Listed are 10 films with (110) faces with their surface energy and mean nearest-neighbour distance, as calculated with PET-OMat-S in UPET.

| crystal | crystal structure | film | surface energy (J/m²) | mean nearest-neighbour distance (Å) |
|---|---|---|---|---|
| ZnS(110) | zinc blende | 11.4 Å | 0.4 | 2.3130 |
| AlInSbAs(110) | P222_1 | 13.1 Å | 0.4 | 2.5936 |
| Ni2SiGe(110) | Pmm2 | 11.4 Å | 0.8 | 2.3532 |
| Al2CuAg(110) | P4mm | 6.0 Å | 1.0 | 2.6684 |
| Co2CuPt(110) | Pmmm | 8.4 Å | 1.7 | 2.4856 |
| HfNiSi(110) | half-Heusler | 4.0 Å | 2.1 | 2.3722 |
| HfTiN(110) | Pmn2_1 | 8.0 Å | 2.1 | 2.0919 |
| FeNiPt2(110) | P4/mmm | 5.8 Å | 2.1 | 2.6270 |
| Fe2Co5Ni2Si(110) | P4/mmm | 6.9 Å | 2.2 | 2.3687 |
| TiTaSi4(110) | F222 | 6.3 Å | 2.3 | 2.4563 |

Among these crystals the mean nearest-neighbour distance is largest for Al2CuAg(110) (2.6684 Å) and smallest for HfTiN(110) (2.0919 Å). No consistent connection between mean nearest-neighbour distance and surface energy appears in the table.